**Effective electron mass and minimum direct gap in crystals that contain lanthanum**

This table covers 13 crystals that contain lanthanum. For each, it gives the effective electron mass and minimum direct gap. We calculated them with PBEsol in VASP 6.6.1. All structures were first relaxed with PBE. The calculations here used those structures.

```
crystal    structure  electron mass (mₑ)  minimum direct gap (eV)
LaHfNO2         Pmma               0.536                      1.3
LaSc2AlO6       P3m1               1.878                      3.1
LaZrNO2         Pmma               0.505                      1.3
LaSc2BiO6       P3m1               0.597                      1.9
LaLuAl2O6      I-42m               0.725                      3.8
La2ScAlO6     P4/mmm               0.592                      2.8
LaTaPb2O6        R-3               0.455                      2.7
KLaTi2O6        Amm2               0.973                      2.5
LaAl2BiO6         R3               0.379                      3.2
LaLuAl2O6     P4/mmm               0.506                      3.6
La2ZrPbO6        R-3               2.222                      2.7
LaYSc2O6        P3m1               1.041                      3.6
La2SnPbO6        R-3               1.055                      2.9
```

The 5 crystals that contain aluminium have a mean minimum direct gap of 3.3 eV. The others have a mean of 2.4 eV. We find no clear link between the minimum direct gap and the effective electron mass here. The calculations say nothing about whether these crystals can be made. Some of them exist only on paper.